For each of 10 crystals that contain copper, the table gives the volume per atom, Fermi velocity and formation energy as calculated with AM05 in SIESTA 5.4.2.

| crystal | structure | volume per atom (Å³) | mean Fermi velocity (×10⁵ m/s) | formation energy (eV/atom) |
|---|---|---|---|---|
| Al2CuRh | Heusler | 13.165 | 8.486 | -0.6251 |
| Ti2CuRu | P4mm | 14.101 | 2.734 | -0.1860 |
| AlCuAg2 | I-4m2 | 14.751 | 10.154 | -0.0849 |
| InCu2Au | P4/mmm | 15.050 | 11.587 | -0.0484 |
| Cu3Au | Cu3Au type | 12.788 | 8.853 | -0.0180 |
| MgCu2Ge | Heusler | 14.101 | 7.409 | -0.0126 |
| ZnCu2Ge | Heusler | 13.239 | 8.654 | 0.0688 |
| Cu2AgGe | Heusler | 13.956 | 10.430 | 0.0915 |
| Cu2AgRh | P4/mmm | 13.168 | 4.527 | 0.1228 |
| CuBiTe2 | R3m | 32.778 | 3.532 | 0.1259 |

The formation energy ranges from -0.6251 eV/atom for Al2CuRh to 0.1259 eV/atom for CuBiTe2. There is no evident connection here between volume per atom and formation energy.